### Density and volume per atom of crystals of space group P-62m

For 8 crystals of space group P-62m, the table reports the density and volume per atom, computed at the LDA level in CP2K 2026.2. Mean atomic masses are derived from the formulas and do not depend on the calculations.

| crystal | density (g/cm³) | mean atomic mass (u) | volume per atom (Å³) |
|---|---|---|---|
| LaZnNi | 7.89 | 87.66 | 18.45 |
| Sc6CoTe2 | 5.34 | 64.87 | 20.17 |
| Sc6TiTe2 | 4.89 | 63.64 | 21.61 |
| Ni6Si2B | 8.01 | 46.57 | 9.66 |
| BSbN2 | 5.65 | 40.15 | 11.81 |
| ScBN2 | 3.44 | 20.95 | 10.12 |
| GaB5N6 | 3.05 | 17.32 | 9.43 |
| AlB5N6 | 2.46 | 13.76 | 9.27 |

Of the crystals listed, Ni6Si2B has the highest density (8.01 g/cm³) and AlB5N6 the lowest (2.46 g/cm³). As a tendency, the density is higher for crystals whose mean atomic mass is higher. The tendency does not hold for Sc6CoTe2 and Ni6Si2B. Although the mean atomic mass of Sc6CoTe2 is higher (64.87 u compared with 46.57 u), its density, 5.34 g/cm³, is lower than that of Ni6Si2B, 8.01 g/cm³. Density is the mean atomic mass divided by the volume per atom. For Sc6CoTe2 the volume per atom is 20.17 Å³ and for Ni6Si2B it is 9.66 Å³, and this larger volume makes Sc6CoTe2 less dense than Ni6Si2B despite its heavier atoms. Of the crystals listed, 4 contain nitrogen. Their mean density is 3.65 g/cm³, against 6.53 g/cm³ for the remainder.